We calculated the density of states near the Fermi level and Fermi velocity of 8 crystals that contain indium with TPSS, running the calculations in VASP. The table gathers the results. The geometry of each crystal comes from an earlier relaxation with r2SCAN, a separate method. The mean atomic mass was not calculated in the usual sense. You can get it from the formula alone.

```
crystal  structure  DOS within 0.2 eV of the Fermi level (states/eV per atom)  mean atomic mass (u)  mean Fermi velocity (×10⁵ m/s)
LaInN2      P4/mmm                                                        0.3                    70                           2.841
InAlSb2       Amm2                                                        0.5                    96                           7.228
InAs     rock salt                                                        0.6                    95                           7.991
AlInBi2       Amm2                                                        0.4                   140                           8.884
In3Ag         Cmmm                                                        0.4                   113                          11.352
InAuPd2     P4/mmm                                                        0.2                   131                           6.279
Zr2TiIn     P4/mmm                                                        1.0                    86                           2.848
InCuPd2    Heusler                                                        0.4                    98                           8.036
```

There is a tendency here, though not a strict law. A higher Fermi velocity generally goes with a higher mean atomic mass. The trend breaks for InAs and InAuPd2: InAs has a higher Fermi velocity (7.991 ×10⁵ m/s, against 6.279 ×10⁵ m/s for InAuPd2), but the mean atomic mass of InAs is lower, at 95 u against 131 u. The highest Fermi velocity belongs to In3Ag (11.352 ×10⁵ m/s), the lowest to LaInN2 (2.841 ×10⁵ m/s).